**Calculated mean nearest-neighbour distance, minimum direct gap and ionisation energy for films with (100) faces**

For 8 films with (100) faces we have calculated the mean nearest-neighbour distance, minimum direct gap and ionisation energy with PBE, using Quantum ESPRESSO, and the results are collected in the following table.

| crystal | crystal structure | film | mean nearest-neighbour distance (Å) | minimum direct gap (eV) | ionisation energy (eV) |
|---|---|---|---|---|---|
| ZnCdTe2(100) | Pmn2_1 | 4.5 Å | 2.651 | 2.4 | 5.58 |
| HfSnO4(100) | Cmmm | 13.7 Å | 2.037 | 1.5 | 7.45 |
| ZnSnO3(100) | C2/m | 18.9 Å | 1.984 | 0.7 | 6.09 |
| LaAl2BiO6(100) | I-42m | 10.7 Å | 1.986 | 2.7 | 6.08 |
| Pb5SeS4(100) | C2/m | 12.3 Å | 2.796 | 1.0 | 4.79 |
| LuYV2O8(100) | I-4m2 | 7.1 Å | 1.794 | 3.2 | 7.37 |
| YSc2InN4(100) | I-4m2 | 9.4 Å | 2.228 | 0.9 | 3.73 |
| ZrTiO4(100) | Pmn2_1 | 5.9 Å | 1.850 | 4.0 | 7.50 |

The mean nearest-neighbour distance ranges from 1.794 Å for LuYV2O8(100) up to 2.796 Å for Pb5SeS4(100). In most cases, a crystal with a higher ionisation energy has a smaller mean nearest-neighbour distance, though this should be read as a tendency rather than a strict rule. HfSnO4(100) is one case that doesn't fit. Its ionisation energy of 7.45 eV is higher than the 6.09 eV of ZnSnO3(100). Its mean nearest-neighbour distance of 2.037 Å is larger than the 1.984 Å of ZnSnO3(100).